Calculated minimum optical phonon frequency and volume per atom for a set of crystals of two elements

The following table presents the minimum optical phonon frequency and volume per atom of 12 crystals of two elements, as calculated with PBE using Quantum ESPRESSO 7.5. The column for mean atomic mass is derived from the composition of each crystal rather than from the calculations.

| crystal | min. optical phonon at Γ (cm⁻¹) | mean atomic mass (u) | volume per atom (Å³) |
|---|---|---|---|
| ZrSe2 (P4_2/nmc) | −50 | 83.06 | 24.23 |
| ZnS (NiAs type) | 17 | 48.72 | 16.77 |
| NiAg3 (Cmmm) | 43 | 95.58 | 16.06 |
| SnS2 (I-42d) | 63 | 60.94 | 30.88 |
| Sn3N4 (I-43d) | 78 | 58.88 | 15.31 |
| Co2Rh (CdI2 type) | 106 | 73.59 | 12.30 |
| Si9Sn (I-4) | 122 | 37.15 | 21.66 |
| LuF3 (P-3m1) | 127 | 57.99 | 13.57 |
| V3S2 (R32) | 168 | 43.39 | 14.36 |
| Fe2Ni (antifluorite) | 188 | 56.79 | 13.78 |
| NiCu (P4/mmm) | 189 | 61.12 | 11.30 |
| MgO (Pm-3n) | 189 | 20.15 | 14.91 |

A larger volume per atom is, for the most part, accompanied by a lower minimum optical phonon frequency. A counterexample is provided by MgO and Co2Rh. With a volume per atom of 14.91 Å³, MgO exceeds the 12.30 Å³ of Co2Rh in this respect, yet its minimum optical phonon frequency is higher: 189 cm⁻¹, as opposed to 106 cm⁻¹ for Co2Rh. The volumes given by PBE are typically a little too large, and the resulting densities accordingly a little too low. By convention, imaginary phonon frequencies are listed in the table as negative numbers. Their presence means that the crystal is unstable in the form considered.